Calculated electron affinity, mean nearest-neighbour distance and minimum direct gap of films with (001) faces that contain chlorine

For 12 films with (001) faces that contain chlorine, electron affinity, mean nearest-neighbour distance and minimum direct gap were computed at the PBEsol level using GPAW and are summarized in the table.

| crystal | crystal structure | film | electron affinity (eV) | mean nearest-neighbour distance (Å) | minimum direct gap (eV) |
|---|---|---|---|---|---|
| CuAgCl2(001) | – | 11 Å, Cu at the surface | 4.8 | 2.450 | 0.9 |
| Na3Ag2Cl5(001) | – | 14 Å, Ag at the surface | 4.2 | 2.722 | 2.9 |
| KTlCl2(001) | – | 12 Å, Tl at the surface | 2.3 | 3.042 | 3.0 |
| LiAgCl2(001) | – | 11 Å, Li at the surface | 3.3 | 2.541 | 3.2 |
| Na2AgCl3(001) | – | 8 Å, Na at the surface | 2.7 | 2.716 | 3.5 |
| NaAsClF5(001) | – | 8 Å, Cl at the surface | 4.5 | 1.887 | 3.7 |
| CsRbCl2(001) | – | 14 Å, Rb at the surface | 1.4 | 3.298 | 4.7 |
| K2Na3Cl5(001) | – | 14 Å, K at the surface | 0.8 | 2.802 | 4.8 |
| KCl(001) | – | 12 Å, K at the surface | 1.2 | 3.100 | 5.0 |
| NaCl(001) | rock salt | 8.4 Å | 1.7 | 2.772 | 5.1 |
| Ba2BrCl3(001) | – | 9 Å, Br at the surface | 1.8 | 3.045 | 5.1 |
| KClO4(001) | Pnma | 7.3 Å | 1.8 | 1.685 | 5.8 |

The minimum direct gap of KClO4(001), 5.8 eV, is the maximum of the set. The minimum, 0.9 eV, belongs to CuAgCl2(001). A larger electron affinity is mostly accompanied by a smaller minimum direct gap. Compared with K2Na3Cl5(001), KClO4(001) has a larger electron affinity (1.8 eV against 0.8 eV), while its minimum direct gap is larger (5.8 eV against 4.8 eV). The minimum direct gap averages 2.6 eV over the 4 entries that contain silver and 4.7 eV over all other entries.